**Computed density, formation energy and volume per atom of crystals that contain rhenium**

Here we list density, formation energy and volume per atom for 14 crystals that contain rhenium. The calculations used r2SCAN and were run in VASP 6.6.1. The mean atomic mass is not a calculated result. It follows from the formula.

| crystal | structure | density (g/cm³) | formation energy (eV/atom) | volume per atom (Å³) | mean atomic mass (u) |
|---|---|---|---|---|---|
| OsRe2B2 | P4/mbm | 17.7 | −0.0524 | 11.0 | 117 |
| Co2ReGe | Heusler | 12.3 | 0.2158 | 12.7 | 94 |
| MnAl2Re3 | Amm2 | 13.6 | −0.2120 | 13.6 | 111 |
| ReW3O12 | I4mm | 7.0 | −2.1248 | 13.8 | 58 |
| GaRe3 | Cmcm | 17.6 | 0.0718 | 14.8 | 157 |
| TiNbRe2 | C2/m | 13.7 | −0.3110 | 15.6 | 128 |
| HfReSi | P-62m | 13.9 | −0.8570 | 15.6 | 131 |
| NbRe2Mo | C2/m | 14.9 | −0.0872 | 15.7 | 140 |
| ZrReSi | P-62m | 10.6 | −0.8440 | 16.0 | 102 |
| TaReW2 | F-43m | 19.0 | −0.1764 | 16.1 | 184 |
| YRe2GeC | Cmcm | 11.3 | −0.3791 | 16.1 | 109 |
| Na4ReSN2 | P4/mmm | 4.2 | −0.5240 | 16.7 | 42 |
| ZrHf3Re8 | P3m1 | 17.1 | −0.4534 | 17.1 | 176 |
| Re3MoTe4S4 | R3m | 8.2 | −0.5112 | 21.9 | 108 |

The density is highest for TaReW2 and lowest for Na4ReSN2. The values are 19.0 g/cm³ and 4.2 g/cm³. As a rule of thumb, a higher density comes with a higher mean atomic mass in this table. Some crystals do not follow it. Compare OsRe2B2 and NbRe2Mo. OsRe2B2 has the higher density, 17.7 g/cm³ against 14.9 g/cm³. But its mean atomic mass is lower, 117 u against 140 u. NbRe2Mo has heavier atoms than OsRe2B2, but a lower density. The atoms in NbRe2Mo are spread over more space: 15.7 Å³ per atom, compared with 11.0 Å³. That accounts for the difference.